Covered here: 18 crystals that contain selenium, each with its band gap, Young's modulus and elastic constant C44 as calculated by PBE in SIESTA 5.4.2.

```
crystal       structure  band gap (eV)  Young's modulus (GPa)  C44 (GPa)
Ga2HgSe4            I-4            1.0                   43.2       23.4
Ti4TeSe3          P-6m2            0.0                  166.9      114.9
Mg3Te2Se         P6_3mc            2.0                   33.2       10.3
ZnSe           wurtzite            1.5                   66.1       24.2
GaAuSe2             R3m            0.0                   26.6        8.7
NaLiSe     half-Heusler            2.5                   31.8        9.2
SnSe          rock salt            0.0                   79.0       20.4
LaSe          rock salt            0.0                   87.6       17.7
MgZnSe2            R-3m            0.5                  105.8       44.3
LiInSe2            R-3m            0.8                   70.5       24.2
MnSe           wurtzite            0.5                   32.0        9.2
Zn4SeS3           P-43m            1.9                   74.5       37.2
HgSe           wurtzite            0.0                   38.4       11.7
Hg4SeS3           P-43m            0.0                   48.4       26.5
LiAgSe     half-Heusler            0.3                   40.0       15.9
ZnSe        zinc blende            1.2                   70.0       37.1
Zn3HgSeS3          P3m1            0.2                   55.4       16.8
Na2Se          P6_3/mmc            1.0                   17.9       16.2
```

Among all entries, Ti4TeSe3 shows the highest elastic constant C44 (114.9 GPa) and GaAuSe2 the lowest (8.7 GPa). In general, a higher Young's modulus goes with a higher elastic constant C44 in this table. For LaSe (Young's modulus 87.6 GPa, elastic constant C44 17.7 GPa) and Hg4SeS3 (Young's modulus 48.4 GPa, elastic constant C44 26.5 GPa), the tendency fails: the higher Young's modulus belongs to LaSe, yet its elastic constant C44 is lower.

Usually, PBE gives band gaps smaller than those measured.